The table below lists the density and lattice parameter a of 6 crystals of space group Imm2 that contain arsenic, as calculated with AM05 in VASP 6.6.1. The mean atomic mass is not a result of the calculations. It follows directly from the chemical formula.

```
crystal      density (g/cm³)  mean atomic mass (u)  a (Å)
AlGa2As3                 4.7                 65.20   4.02
Al2Ga2InAs5              4.7                 68.28   4.07
In3SbAsP                 5.4                 95.35   4.38
Ga2InAs3                 5.4                 79.84   4.11
GaIn2As3                 5.5                 87.35   4.21
Nb2AsP                   7.4                 72.93   3.36
```

A tendency can be seen in the table: a higher mean atomic mass mostly comes with a larger lattice parameter a. An exception is Nb2AsP. Its mean atomic mass of 72.93 u exceeds the 65.20 u of AlGa2As3, but its lattice parameter a, 3.36 Å, is smaller than that of AlGa2As3, 4.02 Å. Of the crystals listed, In3SbAsP has the largest lattice parameter a, 4.38 Å, and Nb2AsP the smallest, 3.36 Å.